For 8 films that contain nitrogen, ionisation energy, electron affinity and band gap were calculated with LDA in SIESTA 5.4.2. The table sums up what came out. Before these calculations, the structures were relaxed with a different method, r2SCAN.

```
crystal         crystal structure    film  ionisation energy (eV)  electron affinity (eV)  band gap (eV)
BN(110)               zinc blende  11.5 Å                   6.976                    4.61          2.370
Ge2N2O(110)                Cmc2_1   4.9 Å                   6.748                    4.81          1.943
Al2PN(11-20)                 P3m1   6.9 Å                   5.293                    3.80          1.492
AlGa4InN6(010)                 Cm   4.9 Å                   5.891                    4.65          1.241
AlN(110)                rock salt  10.0 Å                   4.771                    3.57          1.198
Al2GaInN4(100)                I-4  11.3 Å                   5.060                    4.58          0.481
Sr4MgZnN4(100)               Cmmm   5.4 Å                   2.568                    2.29          0.280
InN(10-10)               wurtzite  15.3 Å                   5.340                    5.10          0.236
```

In most cases a larger electron affinity goes along with a higher ionisation energy. InN(10-10) goes against this: its electron affinity is larger than that of BN(110) (5.10 eV against 4.61 eV), yet its ionisation energy is lower (5.340 eV against 6.976 eV). The 3 crystals that contain indium have a mean electron affinity of 4.78 eV, against 3.82 eV for the rest. Of all the crystals listed, InN(10-10) has the largest electron affinity (5.10 eV) and Sr4MgZnN4(100) the smallest (2.29 eV).